### Computed degree of spin polarisation near the Fermi level, maximum atomic spin moment and volume per atom of crystals that contain iron

For 10 crystals that contain iron I calculated the degree of spin polarisation near the Fermi level, maximum atomic spin moment and volume per atom with LAK, running the calculations in VASP. The results are in the table that follows.

\begin{tabular}{lrrrr}
\hline
crystal & structure & degree of spin polarisation (\%) & max. spin moment of an atom (μB) & volume per atom (Å³) \\
\hline
FeCo3 & Cu3Au type & 62 & 3.0 & 11.779 \\
FePd3 & Cu3Au type & 53 & 3.6 & 15.476 \\
Fe3Co2Pt & P4/mmm & 48 & 3.3 & 12.921 \\
LaFeO3 & cubic perovskite & 15 & 4.1 & 12.378 \\
FeNi3 & Cu3Au type & 56 & 3.3 & 11.475 \\
Sr2HfFeO6 & Fm-3m & 100 & 1.8 & 12.352 \\
FeO & rock salt & 100 & 3.7 & 9.978 \\
Ba2TaFeO6 & P4/mmm & 46 & 4.2 & 13.844 \\
Fe2IrSn & F-43m & 45 & 3.2 & 15.199 \\
FeNi & CsCl type & 80 & 3.2 & 12.117 \\
\hline
\end{tabular}

I find the largest volume per atom for FePd3, 15.476 Å³, and the smallest for FeO, 9.978 Å³. Crystals with a larger volume per atom mostly have a lower degree of spin polarisation near the Fermi level. Compare FePd3 with LaFeO3. Although FePd3 has the larger volume per atom, 15.476 Å³ against 12.378 Å³, its degree of spin polarisation near the Fermi level of 53 % is higher than that of LaFeO3, 15 %.